## Computed minimum direct gap, formation energy and mean nearest-neighbour distance across crystals that contain indium

For 11 crystals that contain indium, we calculated the minimum direct gap, formation energy and mean nearest-neighbour distance using PBE+D3(BJ) as implemented in CP2K, and the results are collected here. Unlike the other columns, the mean atomic mass follows from the composition.

```
crystal      structure  minimum direct gap (eV)  formation energy (eV/atom)  mean nearest-neighbour distance (Å)  mean atomic mass (u)
Ga2InB2N5        I-4m2                     1.56                     −0.2969                                1.793                 34.59
AlGa2InO6           R3                     2.50                     −2.0558                                1.945                 37.72
AlInO3        P6_3/mmc                     2.50                     −2.3055                                1.948                 37.96
Al2GaInP4         P3m1                     1.10                     −0.4051                                2.384                 45.30
GaIn2P3           P3m1                     0.50                     −0.2697                                2.460                 65.38
Al3In5As4P4         Cm                     0.59                     −0.2856                                2.479                 67.41
Al3InSbAs3        Ima2                     0.64                     −0.2605                                2.515                 67.79
In4AsP3           Amm2                     0.23                     −0.1902                                2.570                 78.39
In2CdSe4           I-4                     0.88                     −0.5499                                2.632                 93.99
In2CdSe4         I-42m                     0.70                     −0.5496                                2.637                 93.99
Ga5InTe6            Cm                     0.68                     −0.3231                                2.598                102.42
```

- The mean nearest-neighbour distance is largest for In2CdSe4 (I-42m) (2.637 Å) and smallest for Ga2InB2N5 (1.793 Å).
- Crystals with a higher mean atomic mass tend to have a larger mean nearest-neighbour distance as well.
- Ga5InTe6 and In2CdSe4 (I-42m) go against this trend: Ga5InTe6 has the higher mean atomic mass of the two (102.42 u against 93.99 u), yet its mean nearest-neighbour distance is smaller (2.598 Å against 2.637 Å).